**Calculated density and mean nearest-neighbour distance of crystals that contain tin**

This table holds calculated density and mean nearest-neighbour distance for 9 crystals that contain tin. The calculations used PET-OMAD-S and were run in UPET. Mean atomic mass comes from the chemical formula, not from the calculations.

| crystal | structure | density (g/cm³) | mean nearest-neighbour distance (Å) | mean atomic mass (u) |
|---|---|---|---|---|
| SnPbTeSe | R3m | 7.44 | 3.048 | 133.1 |
| La2AlPtSn2 | Imm2 | 7.88 | 2.848 | 122.9 |
| RhSn | P2_13 | 10.94 | 2.686 | 110.8 |
| YNb5VSn6 | Cmm2 | 8.26 | 2.869 | 101.3 |
| SiGe2Sn3 | Imm2 | 5.26 | 2.580 | 88.2 |
| SiGe9Sn2 | Cm | 5.23 | 2.467 | 76.6 |
| SnP3 | R-3m | 4.34 | 2.339 | 52.9 |
| SnF2 | fluorite | 5.33 | 2.512 | 52.2 |
| ZnSnO3 | R32 | 6.76 | 2.030 | 46.4 |

A larger mean nearest-neighbour distance tends to go with a higher mean atomic mass. This is a tendency, not a strict rule. Compare YNb5VSn6 with La2AlPtSn2. The mean nearest-neighbour distance is 2.869 Å for YNb5VSn6 and 2.848 Å for La2AlPtSn2. The mean atomic mass is 101.3 u for YNb5VSn6 and 122.9 u for La2AlPtSn2, so YNb5VSn6 has the lower mean atomic mass despite its larger mean nearest-neighbour distance.